# Mean nearest-neighbour distance and density of states near the Fermi level, calculated for crystals that contain silicon

For 9 crystals that contain silicon, mean nearest-neighbour distance and density of states near the Fermi level were calculated with LAK in VASP, and the table gives the results.

```
crystal   structure  mean nearest-neighbour distance (Å)  DOS within 0.2 eV of the Fermi level (states/eV per atom)
SiC            Pmma                                1.767                                                      0.168
ZrFe2Si2     I4/mmm                                2.386                                                      0.525
V6GaSi         Pm-3                                2.415                                                      1.593
Hf2SiC         R-3m                                2.420                                                      0.338
RuSi2      fluorite                                2.455                                                      0.696
TiNbSi2        R-3m                                2.562                                                      0.572
CaPd2Si2     I4/mmm                                2.580                                                      0.512
HfSi           Cmmm                                2.713                                                      0.422
CaSi2      fluorite                                2.885                                                      0.430
```

Mean nearest-neighbour distance and density of states near the Fermi level show no clear relation in this table. With mean nearest-neighbour distance 2.415 Å for V6GaSi and 2.420 Å for Hf2SiC, the two are close, yet their densities of states near the Fermi level differ clearly: 1.593 states/eV per atom against 0.338 states/eV per atom. Mean nearest-neighbour distance ranges from 1.767 Å for SiC to 2.885 Å for CaSi2.